### Calculated minimum direct gap, formation energy and effective hole mass for crystals that contain indium

This table collects calculated minimum direct gap, formation energy and effective hole mass for 12 crystals that contain indium. The method throughout is TPSS, and the program is VASP 6.6.1. The mean atomic mass is given from the formula of each crystal. No calculation of the structure enters it.

| crystal | structure | minimum direct gap (eV) | formation energy (eV/atom) | mean atomic mass (u) | hole mass (mₑ) |
|---|---|---|---|---|---|
| AlGaIn2N4 | Pm | 0.50 | −0.349 | 47.8 | 0.23 |
| InPS4 | I-4 | 2.63 | −0.368 | 45.7 | 0.94 |
| Ga5InN6 | P3m1 | 0.64 | −0.369 | 45.6 | 0.47 |
| Al2InAsP2 | P3m1 | 1.75 | −0.426 | 50.9 | 0.27 |
| In2TeS2 | I4_1md | 1.75 | −0.480 | 84.3 | 2.35 |
| InAlN2 | Pmc2_1 | 1.22 | −0.662 | 42.5 | 0.46 |
| ScInN2 | Pmc2_1 | 2.06 | −0.796 | 46.9 | 1.60 |
| Y5InN6 | P2/m | 0.68 | −1.486 | 53.6 | 0.42 |
| Sc5InN6 | P2/m | 0.57 | −1.627 | 35.3 | 0.44 |
| ZrIn2PbO6 | R32 | 2.15 | −1.832 | 62.4 | 1.98 |
| ScIn3O6 | Cm | 1.86 | −2.043 | 48.5 | 2.37 |
| AlGaIn2O6 | P-6m2 | 2.15 | −2.067 | 42.2 | 1.85 |

The minimum direct gap and the effective hole mass tend to go together here. Where the minimum direct gap is larger, the effective hole mass is mostly larger as well. Compare InPS4 with In2TeS2: the minimum direct gap of InPS4 is larger (2.63 eV against 1.75 eV), while its effective hole mass is smaller (0.94 mₑ against 2.35 mₑ). This runs against the tendency.

Comparing Al2InAsP2 with Ga5InN6 gives one more exception: Al2InAsP2 has a larger minimum direct gap, 1.75 eV against 0.64 eV, yet a smaller effective hole mass, 0.27 mₑ against 0.47 mₑ. Averaged over the 6 crystals that contain nitrogen, the minimum direct gap is 0.95 eV, compared with 2.05 eV for the rest. Among these crystals the minimum direct gap is largest for InPS4 and smallest for AlGaIn2N4, with values of 2.63 eV and 0.50 eV.